Below are 7 crystals of space group P-6m2. Their density of states near the Fermi level, maximum atomic spin moment and degree of spin polarisation near the Fermi level come from LDA calculations run in CP2K. Structural relaxation was done first, with PBEsol, and the calculations here were run on the resulting structures. The mean atomic mass is not a calculated result. It follows directly from the formula.

| crystal | DOS within 0.2 eV of the Fermi level (states/eV per atom) | max. spin moment of an atom (μB) | mean atomic mass (u) | degree of spin polarisation (%) |
|---|---|---|---|---|
| Cr2SbTe | 0.59 | 3.31 | 88 | 29.5 |
| Fe3Ge2 | 0.72 | 2.26 | 63 | 32.4 |
| ZnCr4SnC2 | 0.88 | 0.92 | 52 | 2.7 |
| Cr4AlPbC2 | 0.93 | 0.99 | 58 | 6.4 |
| Cr4AlSnC2 | 0.94 | 0.68 | 47 | 9.4 |
| La2CoP2Se | 1.01 | 2.19 | 80 | 97.6 |
| Co3Ge2 | 1.04 | 0.93 | 64 | 43.4 |

Of the crystals in the table, Cr2SbTe has the largest maximum atomic spin moment, 3.31 μB, and Cr4AlSnC2 the smallest, 0.68 μB. Crystals with a larger maximum atomic spin moment mostly have a higher mean atomic mass as well, though not in every case. One case against the tendency: Fe3Ge2 has a maximum atomic spin moment of 2.26 μB and La2CoP2Se one of 2.19 μB, but the mean atomic mass of Fe3Ge2 (63 u) is lower than that of La2CoP2Se (80 u). Split by whether they contain carbon, the crystals give mean maximum atomic spin moments of 0.86 μB (the 3 that do) and 2.17 μB (the rest).